## Calculated densities of states near the Fermi level of crystals that contain cadmium

In this table you will find 6 crystals that contain cadmium. I computed their densities of states near the Fermi level with HSE06, running VASP. The geometries used here come from an earlier relaxation with PBEsol, which is a different method. The mean atomic mass is taken from the formula, so it is not a calculated result like the rest of the table.

```
crystal	structure	mean atomic mass (u)	DOS within 0.2 eV of the Fermi level (states/eV per atom)
Cd3N	P-6m2	87.8	0.375
MnCd2	P4/mmm	93.3	0.370
Cd4Pt	Ccce	128.9	0.351
CdSn4Te5	I4	122.5	0.080
Cd3BN3	P4/mmm	55.7	0.052
TlCdSbS	R3m	117.7	0.031
```

Knowing the mean atomic mass of a crystal in this table tells us little about its density of states near the Fermi level. At one end of the range in density of states near the Fermi level stands Cd3N with 0.375 states/eV per atom, at the other TlCdSbS with 0.031 states/eV per atom.